## Calculated band gap and mean nearest-neighbour distance of single layers

We begin with a table of 8 single layers. It shows the band gap and mean nearest-neighbour distance of each crystal, calculated in CP2K with PBEsol.

```
crystal    band gap (eV)  mean nearest-neighbour distance (Å)
Mo2SeS3            1.730                               2.4169
Hf2SeS3            0.743                               2.5479
WMoSeS3            1.801                               2.4176
Zr2SeS3            0.602                               2.5747
TaNb2O6            0.000                               1.9938
CuSnO2             0.000                               2.0240
ReMoSe2S2          0.000                               2.4269
Ti2SeS3            0.000                               2.4228
```

- Compare Mo2SeS3 with ReMoSe2S2. With a mean nearest-neighbour distance of 2.4169 Å and 2.4269 Å respectively, they are very close in this respect, whereas the band gap is 1.730 eV for Mo2SeS3 and 0.000 eV for ReMoSe2S2.
- We find no clear connection between mean nearest-neighbour distance and band gap among these crystals.
- If we separate the 3 crystals that contain molybdenum from the rest, we find an average band gap of 1.177 eV for this group and 0.269 eV for the remaining crystals.